### Elastic constant C44, basal-plane thermal expansion coefficient at 300 K, maximum zone-centre phonon frequency without LO shift and minimum direct gap for a set of crystals that contain arsenic

The table below lists the elastic constant C44, basal-plane thermal expansion coefficient at 300 K, maximum zone-centre phonon frequency without LO shift and minimum direct gap of 6 crystals that contain arsenic, calculated with PBEsol in VASP.

| crystal | C44 (GPa) | basal-plane thermal expansion coefficient at 300 K (×10⁻⁶/K) | max. phonon at Γ, no LO shift (cm⁻¹) | minimum direct gap (eV) |
|---|---|---|---|---|
| CaBe2As2 (P-3m1) | 36 | 10 | 469.34 | 1.32 |
| Ga4AsP3 (R3m) | 45 | 5 | 373.88 | 1.22 |
| Ga3AsP2 (P3m1) | 44 | 5 | 365.76 | 1.19 |
| NaMgAs (P4/nmm) | 16 | 27 | 310.19 | 1.01 |
| Mg3As2 (P-3m1) | 27 | 15 | 284.41 | 0.90 |
| K4CdAs2 (R-3m) | 5 | 35 | 256.96 | 0.74 |

The elastic constant C44 ranges from 5 GPa for K4CdAs2 to 45 GPa for Ga4AsP3. Crystals with a larger basal-plane thermal expansion coefficient at 300 K tend to have a lower elastic constant C44.